## Table of bulk modulus, shear modulus and elastic constant C44 for crystals that contain tin

The following table holds calculated bulk modulus, shear modulus and elastic constant C44 for 13 crystals that contain tin. The calculations used MACE-MPA-0 and were run in MACE. The calculations say nothing about whether each of these crystals can be made. Some of them have so far existed only on paper.

<table>
<tr><th>crystal</th><th>structure</th><th>bulk modulus (GPa)</th><th>shear modulus (GPa)</th><th>C44 (GPa)</th></tr>
<tr><td>GeSnPb2</td><td>P-4m2</td><td>28.9</td><td>7.81</td><td>9.0</td></tr>
<tr><td>Ti3Fe3Sn2</td><td>P-6m2</td><td>91.3</td><td>24.75</td><td>13.4</td></tr>
<tr><td>Si3Sn5</td><td>P3m1</td><td>53.3</td><td>16.56</td><td>14.9</td></tr>
<tr><td>Li2Ga2CdSn</td><td>R3m</td><td>35.2</td><td>17.18</td><td>15.7</td></tr>
<tr><td>Ge3Sn5</td><td>P-43m</td><td>41.5</td><td>13.56</td><td>17.4</td></tr>
<tr><td>HoOs2Sn2</td><td>I4/mmm</td><td>139.2</td><td>35.60</td><td>36.1</td></tr>
<tr><td>Zr2GeSnO8</td><td>I-42m</td><td>205.2</td><td>66.65</td><td>40.9</td></tr>
<tr><td>Nb6ZnSn</td><td>Pm-3</td><td>113.6</td><td>55.51</td><td>52.2</td></tr>
<tr><td>NaLaSn2O6</td><td>P4/mmm</td><td>153.3</td><td>75.06</td><td>61.9</td></tr>
<tr><td>Nb6InSn</td><td>Pm-3</td><td>122.2</td><td>61.93</td><td>62.3</td></tr>
<tr><td>SrCaSn2O6</td><td>Fm-3m</td><td>145.7</td><td>84.65</td><td>74.4</td></tr>
<tr><td>Mg4TiSnO8</td><td>F-43m</td><td>144.8</td><td>70.12</td><td>85.6</td></tr>
<tr><td>FeRu2Sn</td><td>Heusler</td><td>195.1</td><td>79.85</td><td>98.0</td></tr>
</table>

A higher shear modulus is, for the most part, accompanied by a higher elastic constant C44. The tendency does not hold for Ti3Fe3Sn2 and Ge3Sn5. Although Ti3Fe3Sn2 has a higher shear modulus (24.75 GPa, compared with 13.56 GPa), its elastic constant C44 is lower: 13.4 GPa against 17.4 GPa.